The table below lists the density, effective hole mass and mean nearest-neighbour distance of 14 crystals that contain zirconium, calculated with HSE06 in VASP. The mean atomic mass in the table is not a calculated result but follows directly from the chemical formula.

```
crystal       structure  density (g/cm³)  mean atomic mass (u)  hole mass (mₑ)  mean nearest-neighbour distance (Å)
MgZrTlIr          F-43m           11.729                128.03             0.5                               2.8662
MgZrInIr          F-43m            9.859                105.64             0.5                               2.8485
MgZrAlIr          F-43m            8.466                 83.68             0.6                               2.7730
ZrIrSb     half-Heusler           10.757                135.07             0.3                               2.7285
BaZrN2           P4/nmm            5.887                 64.14             0.5                               2.2302
ZrO2             rutile            5.340                 41.07             1.9                               2.1005
Ca2ZrO4          I4/mmm            3.886                 33.63             1.3                               2.0892
Zr3SnO8            Immm            5.706                 43.36             1.8                               2.0787
Zr2HfSiC4          P3m1            6.170                 54.63             1.1                               2.0693
ZrSnO4           I4_1md            6.088                 45.66             1.7                               2.0690
ZrO2             Pca2_1            6.035                 41.07             1.8                               2.0656
ZrSn3O8            Immm            6.491                 47.95             1.6                               2.0649
ZrHf2TiO8          C2/m            7.239                 52.01             2.1                               2.0077
Zr3TiO8           I-42m            5.664                 37.46             1.6                               1.9758
```

Of the crystals in the table, ZrHf2TiO8 has the largest effective hole mass, at 2.1 mₑ, and ZrIrSb has the smallest, at 0.3 mₑ. Crystals with a larger effective hole mass tend to have a lower mean atomic mass, though the trend is not strict. Compare ZrHf2TiO8 with Ca2ZrO4. The former has the larger effective hole mass, 2.1 mₑ against 1.3 mₑ, but its mean atomic mass is higher, 52.01 u against 33.63 u.